Crystals of space group R-3m that contain molybdenum: lattice parameter a and density of states near the Fermi level

These are my HSE06 results from the unnamed code for 8 crystals of space group R-3m that contain molybdenum, listing the lattice parameter a and density of states near the Fermi level of each.

| crystal | a (Å) | DOS within 0.2 eV of the Fermi level (states/eV per atom) |
|---|---|---|
| Nb2Fe3Mo | 4.97 | 0.78 |
| Ti3Mo2 | 4.47 | 0.70 |
| Zr3Mo2 | 4.79 | 0.65 |
| Nb2Cr3Mo | 4.90 | 0.58 |
| Ta3Mo2 | 4.51 | 0.56 |
| V3Mo2 | 4.18 | 0.55 |
| Nb2Co3Mo | 4.92 | 0.54 |
| Nb2V3Mo | 5.10 | 0.34 |

As far as I can tell, the lattice parameter a doesn't follow the density of states near the Fermi level here, in either direction. The lattice parameter a ranges from 4.18 Å for V3Mo2 up to 5.10 Å for Nb2V3Mo. Averaged over the 4 crystals that contain niobium, the lattice parameter a is 4.97 Å. For the rest it is 4.49 Å.